### Computed density of states near the Fermi level and defect formation energy for a set of point defects in crystals that contain silicon

For each of 9 point defects in crystals that contain silicon, we calculated the density of states near the Fermi level and defect formation energy with PBEsol, using ABINIT 10.8.3, and the results are collected in the table below.

| crystal | crystal structure | defect | DOS within 0.4 eV of the Fermi level (states/eV per atom) | defect formation energy (eV) |
|---|---|---|---|---|
| NbSiC2 | P3m1 | C-on-Si antisite, cell of 36 atoms | 0.4 | 4.0 |
| Pt2Si | P-62m | Si vacancy (9-fold site), cell of 26 atoms | 0.4 | 0.9 |
| Ti3MoSi8 | C222 | Ti vacancy (site 2 of 2), cell of 35 atoms | 0.4 | 3.9 |
| Pt2MoSi3 | Pmc2_1 | B interstitial, cell of 25 atoms | 0.3 | 1.9 |
| Si7C | Amm2 | Si vacancy (site 3 of 5), cell of 31 atoms | 0.2 | 1.9 |
| WSi2 | I4/mmm | Si-on-W antisite, cell of 27 atoms | 0.2 | 5.2 |
| SiP2 | Pa-3 | Si-on-P antisite, cell of 24 atoms | 0.2 | 1.6 |
| Si3C | P-4m2 | C-on-Si antisite (next to 2 C), +1.2% biaxial strain in the (001) plane, cell of 32 atoms | 0.1 | 2.8 |
| WMoSi4 | C2/m | Mo vacancy, cell of 35 atoms | 0.1 | 3.9 |

The defect formation energy ranges from 0.9 eV for the Si vacancy in Pt2Si up to 5.2 eV for the Si-on-W antisite in WSi2. In this table the density of states near the Fermi level and the defect formation energy show no clear relation to each other.